# Calculated elastic constant C33, elastic constant C44 and shear modulus: crystals of space group R3c

The elastic constant C33, elastic constant C44 and shear modulus in the following table are calculated values. They were obtained with PBEsol in the unnamed plane-wave code for 17 crystals of space group R3c.

```
crystal   C33 (GPa)  C44 (GPa)  shear modulus (GPa)
TiAlO3          324         87                   90
MgTiO3          265         73                   84
MgHfO3          257         96                   91
AlInO3          252         93                  101
ZnSnO3          249         71                   77
HfCdO3          220         79                   74
NaNbO3          199         41                   52
CdSnO3          197         72                   72
MgPbO3          185         68                   68
RuSbO3          179        102                   65
MnBiO3          157         55                   53
NaBiO3          146         68                   58
GaInS3          123         16                   24
TaAgS3          108         13                   17
LiTaSe3          95         16                   22
InBiS3           73         16                   16
Li3BiSe3         37         14                   14
```

The elastic constant C44 ranges from 13 GPa for TaAgS3 to 102 GPa for RuSbO3. On the whole, the elastic constant C44 rises with the shear modulus: where the shear modulus is higher, the elastic constant C44 is mostly higher too. Not every pair fits. Take MgTiO3 (shear modulus 84 GPa, elastic constant C44 73 GPa) and RuSbO3 (shear modulus 65 GPa, elastic constant C44 102 GPa): MgTiO3 has the higher shear modulus, yet its elastic constant C44 is lower. On average, the elastic constant C44 is 75 GPa for the 12 crystals that contain oxygen. For the remaining crystals it is 15 GPa.